# Results for crystals that contain tellurium: minimum direct gap, volume per atom and formation energy

Below are 10 crystals that contain tellurium with their minimum direct gap, volume per atom and formation energy. The values come from calculations with WC, run in SIESTA. The mean atomic mass was not calculated with the other values. It is taken from the formula.

```
crystal       structure  mean atomic mass (u)  minimum direct gap (eV)  volume per atom (Å³)  formation energy (eV/atom)
Mg2Cd3Te5           R3m                 102.4                     1.13                 34.20                      -0.519
Mg5Cd3Te8          P222                  92.5                     1.77                 33.59                      -0.612
Pb4TeSe3           Cmmm                 149.2                     0.22                 30.25                      -0.556
ZnTe        zinc blende                  96.5                     1.24                 28.80                      -0.253
ZnCdTeSe           P3m1                  96.1                     0.74                 28.56                      -0.424
ZnCdTeSe            R3m                  96.1                     0.72                 28.50                      -0.428
Na2YTe2F           Cmmm                  68.2                     1.18                 27.91                      -1.707
AlCuTe2          Pmn2_1                  86.4                     0.23                 27.61                      -0.169
Zn2TeS              R3m                  72.6                     0.30                 24.14                      -0.431
NaLiCu2Te2        P-3m1                  68.7                     0.99                 20.65                      -0.466
```

Where the volume per atom is larger, the mean atomic mass is mostly higher as well. One exception is Mg5Cd3Te8 against ZnTe. Mg5Cd3Te8 has the larger volume per atom (33.59 Å³ against 28.80 Å³), but its mean atomic mass is lower: 92.5 u against 96.5 u. Mg2Cd3Te5 has the largest volume per atom in the table, 34.20 Å³. NaLiCu2Te2 has the smallest volume per atom, 20.65 Å³. The 4 crystals that contain cadmium have a mean volume per atom of 31.21 Å³. The rest average 26.56 Å³.

Such calculations leave open whether the crystals can be made. Some of them have not gone beyond paper.